Entropy at 298 K, band gap and formation energy across a set of crystals that contain arsenic

For 10 crystals that contain arsenic I calculated the entropy at 298 K, band gap and formation energy with r2SCAN, using VASP. The results are in the table.

| crystal | structure | entropy at 298 K (J/(K·mol of atoms)) | band gap (eV) | formation energy (eV/atom) |
|---|---|---|---|---|
| AlAs | wurtzite | 26.66 | 2.114 | -0.6268 |
| Al3As2N | Cmc2_1 | 21.11 | 1.978 | -0.8281 |
| AlAs | zinc blende | 26.52 | 1.804 | -0.6327 |
| AlAs | P4_2/mnm | 27.24 | 1.784 | -0.5598 |
| MgSiAsP | I2_12_12_1 | 24.97 | 1.558 | -0.4704 |
| CdSiAsP | I2_12_12_1 | 29.71 | 1.501 | -0.2367 |
| Al4SbAs2P | P-42m | 26.62 | 0.952 | -0.5212 |
| InAs | NiAs type | 44.51 | 0.000 | -0.1033 |
| Cu3AsSe4 | P-43m | 38.80 | 0.000 | -0.1938 |
| InAs | rock salt | 44.45 | 0.000 | -0.1519 |

The lowest entropy at 298 K belonged to Al3As2N (21.11 J/(K·mol of atoms)) and the highest entropy at 298 K to InAs (NiAs type) (44.51 J/(K·mol of atoms)). There was a general tendency for a higher formation energy to go with a higher entropy at 298 K. MgSiAsP and AlAs (wurtzite) did not fit this. The formation energy of MgSiAsP was higher (-0.4704 eV/atom against -0.6268 eV/atom), but its entropy at 298 K was lower, 24.97 J/(K·mol of atoms) against 26.66 J/(K·mol of atoms). The 5 crystals that contain aluminium had a mean entropy at 298 K of 25.63 J/(K·mol of atoms), against 36.49 J/(K·mol of atoms) for the rest.